# Minimum direct gaps of crystals that contain oxygen

For 14 crystals that contain oxygen, minimum direct gaps were calculated with PBE using PySCF. The results are listed below. Structural relaxation was done separately, with LDA, before these runs. Unlike the other columns, mean atomic mass follows from the formula alone.

| crystal | structure | mean atomic mass (u) | minimum direct gap (eV) |
|---|---|---|---|
| Y2O3 | P-3m1 | 45.16 | 4.8 |
| ZrHfO4 | P-4m2 | 55.62 | 4.4 |
| CO2 | Fd-3m | 14.67 | 4.3 |
| SrHf2PbO6 | P4/mmm | 74.78 | 3.5 |
| K2O | antifluorite | 31.40 | 3.2 |
| CaTiO3 | cubic perovskite | 27.19 | 2.4 |
| Ga2O3 | P-3m1 | 37.49 | 2.4 |
| SrTiO3 | cubic perovskite | 36.70 | 2.2 |
| PbTiO3 | cubic perovskite | 60.61 | 1.5 |
| TaAlPb2O6 | P4/mmm | 71.83 | 1.3 |
| CO2 | rutile | 14.67 | 1.3 |
| SnO2 | rutile | 50.24 | 1.0 |
| TiSnO3 | cubic perovskite | 42.91 | 1.0 |
| SrHf2ZnO6 | P4/mmm | 60.60 | 0.6 |

Values of minimum direct gap range from 0.6 eV for SrHf2ZnO6 to 4.8 eV for Y2O3. Knowing minimum direct gap gives no clear indication of mean atomic mass for these crystals.

Some of these crystals exist only on paper. Calculations of this kind cannot show whether all of them can be made.